**Crystals that contain boron compared by density of states near the Fermi level, formation energy and volume per atom**

The table lists the density of states near the Fermi level, formation energy and volume per atom of 15 crystals that contain boron, calculated with LDA in CP2K 2026.2.

| crystal | structure | DOS within 0.2 eV of the Fermi level (states/eV per atom) | formation energy (eV/atom) | volume per atom (Å³) |
|---|---|---|---|---|
| ScB3N4 | Imm2 | 0.201 | −0.754 | 9.89 |
| CrB | Pnma | 0.800 | −0.561 | 7.97 |
| YB2C2 | P4/mbm | 0.170 | −0.511 | 9.69 |
| ScB2C2 | P4/mbm | 0.165 | −0.448 | 8.62 |
| Ni2B | I4/mcm | 0.589 | −0.357 | 8.24 |
| MnCrB8 | C2/m | 0.193 | −0.340 | 7.06 |
| CoBN2 | P-6m2 | 0.390 | −0.113 | 10.21 |
| Al2InBAs4 | P3m1 | 0.040 | −0.082 | 21.30 |
| CrNiB8 | C2/m | 0.451 | −0.045 | 7.29 |
| InB3As2N2 | P3m1 | 0.060 | 0.008 | 11.97 |
| In2BP3 | P3m1 | 0.030 | 0.095 | 20.23 |
| BSbP2 | P3m1 | 0.365 | 0.220 | 17.13 |
| InBSb2 | P-4m2 | 0.094 | 0.386 | 24.82 |
| BP | WC type | 0.299 | 0.829 | 10.02 |
| AlB3Sb4 | P-6m2 | 0.291 | 0.994 | 21.91 |

As a rule, the formation energy is higher where the volume per atom is larger. ScB3N4 runs against this tendency: its volume per atom is larger than that of MnCrB8 (9.89 Å³ against 7.06 Å³), yet its formation energy is lower (−0.754 eV/atom against −0.340 eV/atom). The lowest formation energy belongs to ScB3N4 (−0.754 eV/atom), the highest formation energy to AlB3Sb4 (0.994 eV/atom).

LDA usually gives volumes slightly smaller than measured, and so densities slightly too high.